# Results for films with (001) faces that contain oxygen: surface energy, electron affinity, ionisation energy and band gap

For 13 films with (001) faces that contain oxygen I computed the surface energy, electron affinity, ionisation energy and band gap with r2SCAN in VASP 6.6.1. The table gives the results.

\begin{tabular}{lrrrrrr}
\hline
crystal & crystal structure & film & surface energy (J/m²) & electron affinity (eV) & ionisation energy (eV) & band gap (eV) \\
\hline
NaIO4(001) & I4\_1/a & 8.8 Å & 0.251 & 5.8 & 8.7 & 2.939 \\
Ta2ZnO6(001) & P4\_2/mnm & 4.6 Å & 2.883 & 7.0 & 8.2 & 1.220 \\
HfO2(001) & Pbca & 15.2 Å & 1.889 & 3.3 & 7.6 & 4.249 \\
BiVO4(001) & I4\_1/a & 8.7 Å & 0.524 & 5.2 & 7.5 & 2.225 \\
In2O3(001) & C2/m & 6.6 Å & 0.904 & 5.4 & 6.9 & 1.429 \\
TaNO(001) & C2/m & 19.2 Å & 1.230 & 4.2 & 6.3 & 2.079 \\
CaTiO3(001) & Pnma & 5.3 Å & 1.095 & 2.8 & 6.2 & 3.404 \\
MgGeO2(001) & Pnma & 15.1 Å & 0.523 & 3.6 & 5.4 & 1.815 \\
ZrO2(001) & P4\_2/mnm & 8.1 Å & 2.057 & 1.9 & 5.4 & 3.511 \\
VO2(001) & P4\_2/mnm & 4.2 Å & 1.787 & 5.0 & 5.3 & 0.295 \\
BaCeO3(001) & Pnma & 9.3 Å & 0.915 & 3.1 & 5.3 & 2.184 \\
LiScO2(001) & P4\_12\_12 & 4.9 Å & 1.355 & 1.4 & 5.1 & 3.699 \\
Na2Be2O3(001) & P2\_1/c & 4.9 Å & 0.900 & 1.4 & 4.9 & 3.584 \\
\hline
\end{tabular}

At the top of the range in ionisation energy is NaIO4(001) with 8.7 eV, at the bottom Na2Be2O3(001) with 4.9 eV. The ionisation energy and the electron affinity tend to go together: a higher ionisation energy mostly comes with a larger electron affinity. Compared with VO2(001), CaTiO3(001) has a higher ionisation energy (6.2 eV against 5.3 eV) and still an electron affinity that is smaller (2.8 eV against 5.0 eV). HfO2(001) likewise does not follow the tendency when compared with In2O3(001). Its ionisation energy is higher (7.6 eV versus 6.9 eV), but its electron affinity is smaller (3.3 eV versus 5.4 eV). For ZrO2(001) the ionisation energy is 5.4 eV and the electron affinity 1.9 eV. For VO2(001) the ionisation energy is similar at 5.3 eV, but the electron affinity is clearly different at 5.0 eV.